## Exercise: minimum direct gaps for a set of crystals of four elements

For this exercise, the minimum direct gaps of 11 crystals of four elements were calculated with HSE03, using VASP, and collected in the table below. The structures used here had first been relaxed with a different method, PBEsol. The mean atomic mass in the table was not a result of the calculations but followed directly from the formula.

```
crystal       structure  mean atomic mass (u)  minimum direct gap (eV)
GaInAsP            Pmm2                    73                    0.984
Hf2SiGeO8          Cmm2                    49                    4.320
Zr2SiGeO8          Cmm2                    34                    4.040
RbMg4ScAs4         P2/m                    53                    1.056
CdPbTeSe           P3m1                   132                    1.973
SrCaZr2O6         Fm-3m                    41                    4.642
Ti2GaTlS6          Pmm2                    56                    1.159
ZnCdHgTe3          P3m1                   127                    0.771
VCd2BO6              R3                    38                    3.784
Cs2Pb2Br3Cl3      P-4m2                   103                    2.194
Cd2SnPb2S5          R3m                    92                    0.974
```

Of all entries, SrCaZr2O6 had the largest minimum direct gap (4.642 eV) and ZnCdHgTe3 the smallest minimum direct gap (0.771 eV). Crystals with a higher mean atomic mass mostly had a smaller minimum direct gap, though the tendency was not strict. Comparing CdPbTeSe with GaInAsP gave a counterexample. The mean atomic mass of CdPbTeSe, 132 u, was higher than that of GaInAsP, 73 u, whereas its minimum direct gap, 1.973 eV, was larger than the 0.984 eV found for GaInAsP.